## Computed effective hole mass and minimum direct gap across crystals of space group P4/mmm

The calculations used PBE in CP2K and cover 8 crystals of space group P4/mmm. For each, the table gives the effective hole mass and minimum direct gap. Structural relaxation was carried out earlier with a separate method, LDA.

| crystal | hole mass (mₑ) | minimum direct gap (eV) |
|---|---|---|
| Sr2NbAlO6 | 1.34 | 1.2 |
| Ti2SnPbO6 | 0.38 | 1.2 |
| LuSc2BiO6 | 1.87 | 1.4 |
| ZrTiPb2O6 | 0.40 | 1.5 |
| ZrHf2Ge3O9 | 1.67 | 1.7 |
| Li2TaNbO6 | 1.62 | 2.1 |
| ZrSnPb2O6 | 0.45 | 2.4 |
| La2ScAlO6 | 0.75 | 2.8 |

For these crystals, knowing the effective hole mass says little about the minimum direct gap.